**Results for crystals of space group F-43m: volume per atom and density**

The table below lists the volume per atom and density of 10 crystals of space group F-43m. All values were calculated with PBE in the unnamed plane-wave code.

| crystal | volume per atom (Å³) | density (g/cm³) |
|---|---|---|
| SiBr5 | 56.03 | 2.1 |
| K4CuPb | 42.20 | 2.8 |
| BAs5 | 37.70 | 2.8 |
| La4ZrO | 37.69 | 4.9 |
| MgSb7 | 35.74 | 5.1 |
| Ge6N | 26.02 | 4.1 |
| Ge4P | 22.79 | 4.7 |
| GaBAs4 | 20.13 | 5.2 |
| MnSnS4 | 19.26 | 4.3 |
| LiIrP4 | 14.53 | 6.2 |

- In most cases, a larger volume per atom goes together with a lower density.
- Comparing MgSb7 with MnSnS4 shows an exception. The volume per atom of MgSb7 is larger (35.74 Å³ against 19.26 Å³), while its density is higher (5.1 g/cm³ against 4.3 g/cm³).
- MgSb7 has more volume per atom than MnSnS4, which on its own would lower its density. Its atoms, however, are heavier on average: 109.58 u for MgSb7 against 50.31 u for MnSnS4. Because density is the ratio of these two quantities, the mass difference decides the comparison in favour of MgSb7.
- The density ranges from 2.1 g/cm³ for SiBr5 to 6.2 g/cm³ for LiIrP4.